## Calculated values: minimum optical phonon frequency, shear modulus and elastic constant C12 of crystals of three elements

For 18 crystals of three elements, the minimum optical phonon frequency, shear modulus and elastic constant C12 were computed with MACE-MPA-0 using MACE 0.3.16, and the results are given in the table.

| crystal | min. optical phonon at Γ (cm⁻¹) | shear modulus (GPa) | C12 (GPa) |
|---|---|---|---|
| TiMo3N4 (P-3m1) | 107.08 | 180.86 | 270 |
| IrMoSi (half-Heusler) | 224.74 | 79.29 | 225 |
| Al5PtW2 (P4/mmm) | -48.52 | 37.04 | 219 |
| NiPtSi (P3m1) | 88.79 | 45.39 | 166 |
| Hf3WC4 (Pm-3m) | 122.65 | 214.86 | 150 |
| Al2TeO6 (P4_2/mnm) | 139.00 | 116.45 | 149 |
| Ni2Pd2Rh3 (R3m) | 54.61 | 95.85 | 148 |
| Sc3AlO6 (R3) | 202.72 | 89.80 | 143 |
| NbRh6Ge6 (P6/mmm) | -102.74 | 66.45 | 134 |
| V6PdPt (Pm-3) | 84.42 | 74.68 | 122 |
| TiWSi2 (P-6m2) | 92.21 | 38.23 | 112 |
| CoNiGe4 (P4/nmm) | 60.00 | 39.83 | 102 |
| Hf4Ni7Ge6 (Im-3m) | 36.98 | 80.13 | 100 |
| AlCuAg (I4mm) | 123.85 | 22.49 | 96 |
| CuBiO2 (P4mm) | 110.85 | 20.89 | 91 |
| Y2ZnRh (P4/mmm) | 80.72 | 33.99 | 62 |
| Sr3GaO (Pm-3m) | 62.61 | 26.38 | 24 |
| CsMn2B2 (I4/mmm) | 37.99 | 26.01 | 0 |

Crystals with a higher shear modulus generally have a higher elastic constant C12 as well. Against this tendency, the elastic constant C12 of Hf4Ni7Ge6 is lower than that of Al5PtW2, 100 GPa as opposed to 219 GPa, even though Hf4Ni7Ge6 has the higher shear modulus of the two (80.13 GPa as opposed to 37.04 GPa). Similarly, Al2TeO6 has a higher shear modulus than IrMoSi (116.45 GPa and 79.29 GPa, respectively), whereas its elastic constant C12 is lower, at 149 GPa against 225 GPa for IrMoSi. The highest elastic constant C12 belongs to TiMo3N4 (270 GPa), the lowest to CsMn2B2 (0 GPa). With almost equal shear modulus values of 79.29 GPa and 80.13 GPa, IrMoSi and Hf4Ni7Ge6 nevertheless show distinctly different elastic constant C12 values, 225 GPa and 100 GPa. Negative entries in the phonon frequency table represent imaginary frequencies. Such frequencies show that the structure is unstable in the form given.